Data for crystals that contain lead: calculated band gap and effective electron mass

The table below lists the band gap and effective electron mass of 7 crystals that contain lead. All values were calculated with PBE in Quantum ESPRESSO.

| crystal | structure | band gap (eV) | electron mass (mₑ) |
|---|---|---|---|
| Na2SnPbI6 | P4/m | 1.118 | 0.153 |
| RbPbBr3 | cubic perovskite | 1.769 | 0.222 |
| CaSn2PbO6 | Amm2 | 1.607 | 0.531 |
| CaZrTiPbO6 | F-43m | 2.531 | 0.675 |
| PbF2 | fluorite | 4.432 | 0.688 |
| Ca2Hf3PbO9 | P4/mmm | 2.842 | 0.765 |
| HfTiPb2O6 | R3m | 2.690 | 1.340 |

Among these crystals the band gap is largest for PbF2 and smallest for Na2SnPbI6, with values of 4.432 eV and 1.118 eV. Broadly, the effective electron mass follows the band gap: a larger band gap mostly goes with a larger effective electron mass. One exception is PbF2. Its band gap is larger than that of HfTiPb2O6 (4.432 eV against 2.690 eV), yet its effective electron mass is smaller (0.688 mₑ against 1.340 mₑ).